The table lists Fermi velocity and density of states near the Fermi level for 8 elemental crystals, calculated with AM05 in ABINIT. The calculations use structures relaxed with PBE.

| crystal | mean Fermi velocity (×10⁵ m/s) | DOS within 0.2 eV of the Fermi level (states/eV per atom) |
|---|---|---|
| Ir (hcp) | 5.173 | 1.2 |
| Ru (bcc) | 3.642 | 2.0 |
| Ag (hcp) | 13.085 | 0.3 |
| Ir (fcc) | 7.737 | 0.9 |
| Ir (bcc) | 3.788 | 1.8 |
| Ru (fcc) | 6.660 | 1.1 |
| Ag (P6_3/mmc) | 13.552 | 0.3 |
| Ru (hcp) | 6.365 | 0.8 |

The density of states near the Fermi level and the Fermi velocity largely run against each other: a higher density of states near the Fermi level usually comes with a lower Fermi velocity. The trend does not hold for Ir (fcc) and Ru (hcp). With 0.9 states/eV per atom against 0.8 states/eV per atom, the density of states near the Fermi level of Ir (fcc) is higher, while its Fermi velocity, 7.737 ×10⁵ m/s against 6.365 ×10⁵ m/s, is higher.